# Crystals of space group Imm2 that contain oxygen compared by Poisson's ratio, mean nearest-neighbour distance and transverse speed of sound

For each of 15 crystals of space group Imm2 that contain oxygen the table gives Poisson's ratio, mean nearest-neighbour distance and transverse speed of sound from MACE-MPA-0 calculations run in MACE.

| crystal | Poisson's ratio | mean nearest-neighbour distance (Å) | transverse speed of sound (km/s) |
|---|---|---|---|
| Si2N2O | 0.2885 | 1.67 | 5.78 |
| Zn4CuO5 | 0.3830 | 1.99 | 2.39 |
| CaZn6O7 | 0.3674 | 2.02 | 2.60 |
| Na2In2SeO3 | 0.3369 | 2.26 | 2.00 |
| HfNb3O8 | 0.3386 | 2.03 | 3.44 |
| NbIrRu2O8 | 0.3801 | 1.99 | 2.87 |
| TiSi2GeO8 | 0.2372 | 1.80 | 5.73 |
| In4AgAu3O8 | 0.3475 | 2.11 | 2.04 |
| NaLi3Cu4O4 | 0.2914 | 1.93 | 2.69 |
| HfTi2NbO8 | 0.3069 | 1.96 | 3.56 |
| CaRu2PbO6 | 0.3697 | 2.10 | 2.47 |
| HfTi2TaO8 | 0.3114 | 1.99 | 3.46 |
| LiLaRu2O6 | 0.3682 | 2.06 | 2.63 |
| ScTa2VO8 | 0.3048 | 2.00 | 3.63 |
| ScGa2InO6 | 0.3093 | 2.00 | 3.58 |

Sorting by Poisson's ratio roughly reverses the order by transverse speed of sound, with lower transverse speeds of sound mostly among crystals of higher Poisson's ratio. Not every pair fits. Although the Poisson's ratio of NbIrRu2O8 is higher than that of Na2In2SeO3 (0.3801, 0.3369), its transverse speed of sound, 2.87 km/s, is higher than the 2.00 km/s of Na2In2SeO3. With almost equal Poisson's ratios, 0.2885 for Si2N2O and 0.2914 for NaLi3Cu4O4, the two crystals still differ clearly in transverse speed of sound: 5.78 km/s against 2.69 km/s. Of all entries, Si2N2O reaches the highest transverse speed of sound, 5.78 km/s, while Na2In2SeO3 has the lowest transverse speed of sound, 2.00 km/s. If the table is split, the 3 crystals that contain titanium come to a mean transverse speed of sound of 4.25 km/s, the rest to 3.01 km/s.